Take 13 crystals that contain manganese. Their density and mean nearest-neighbour distance were worked out with MACE-MPA-0 in MACE 0.3.16, and that is what the table shows. Keep in mind that the mean atomic mass is fixed by the formula and isn't calculated.

\begin{tabular}{lrrr}
\hline
crystal & density (g/cm³) & mean nearest-neighbour distance (Å) & mean atomic mass (u) \\
\hline
CaMnBi2 (P4/nmm) & 7.58 & 3.081 & 128.24 \\
MnFePt (I4mm) & 12.25 & 2.637 & 101.95 \\
MnFe2CoPd8 (Pmm2) & 10.19 & 2.700 & 89.74 \\
MnFe5Co2NiPt (Pm) & 9.62 & 2.483 & 70.58 \\
NdMn6Ge6 (P6/mmm) & 7.72 & 2.568 & 69.97 \\
MnFe2Co3Ni2 (Pmmm) & 8.40 & 2.492 & 57.60 \\
Mn2GaCo4Si (R-3m) & 8.07 & 2.407 & 55.43 \\
MnFe (WC type) & 8.87 & 2.447 & 55.39 \\
MnAl2Ag (P4/mmm) & 6.10 & 2.637 & 54.19 \\
Mn3FeP4 (Pm) & 6.35 & 2.227 & 43.07 \\
V4Mn3PbO12 (Im-3) & 5.82 & 2.017 & 38.39 \\
Mn2CdSiO6 (P-3m1) & 5.10 & 1.923 & 34.64 \\
KYMn2O6 (P-6m2) & 4.66 & 2.062 & 33.39 \\
\hline
\end{tabular}

If you run down the column, CaMnBi2 has the largest mean nearest-neighbour distance at 3.081 Å, and Mn2CdSiO6 has the smallest at 1.923 Å. Looking across the table, a larger mean nearest-neighbour distance tends to come with a higher mean atomic mass. The tendency does not hold for every pair. MnAl2Ag has the larger mean nearest-neighbour distance (2.637 Å against 2.483 Å for MnFe5Co2NiPt), yet its mean atomic mass of 54.19 u is lower than that of MnFe5Co2NiPt, at 70.58 u. These calculations don't tell us whether all of these crystals can actually be made, and some of them exist only on paper.